Point defects in crystals that contain titanium, with calculated density of states near the Fermi level and distance to the site's neighbours

VASP was used to calculate the density of states near the Fermi level and distance to the site's neighbours of 10 point defects in crystals that contain titanium with PBEsol, and the results were entered in the table.

```
crystal,crystal structure,defect,DOS within 0.4 eV of the Fermi level (states/eV per atom),mean distance to neighbours (Å)
Ti3Ir,Pm-3n,8.33% Hf,1.256,2.92
Zr2Ti2C3N,R3m,12.5% Nb,0.240,2.22
ZrTiCN,R3m,"P-doped, cell of 28 atoms",0.310,2.41
TiIrO4,Cmmm,"In-doped, cell of 24 atoms",0.367,2.12
Ti2GaC,P6_3/mmc,"Zn-doped, cell of 32 atoms",0.434,2.93
TiN,I4/mmm,"S-doped, −0.75% biaxial strain in the (001) plane, cell of 32 atoms",0.395,2.28
TiZnPd2,P4/mmm,12.5% Mn,0.767,2.73
Ti3CN2,P-3m1,16.7% Hf,0.351,2.22
Ti2NbCN2,Immm,10% P,0.380,2.33
TiSi,Pnma,25% Hf,0.381,2.68
```

Crystals with a larger distance to the site's neighbours tended to have a higher density of states near the Fermi level as well. Compared with In-doped TiIrO4, P-doped ZrTiCN had a larger distance to the site's neighbours, 2.41 Å against 2.12 Å, but a lower density of states near the Fermi level, 0.310 states/eV per atom against 0.367 states/eV per atom, contrary to the tendency. The highest density of states near the Fermi level was calculated for Ti3Ir with 8.33% Hf, at 1.256 states/eV per atom, and the lowest density of states near the Fermi level for Zr2Ti2C3N with 12.5% Nb, at 0.240 states/eV per atom.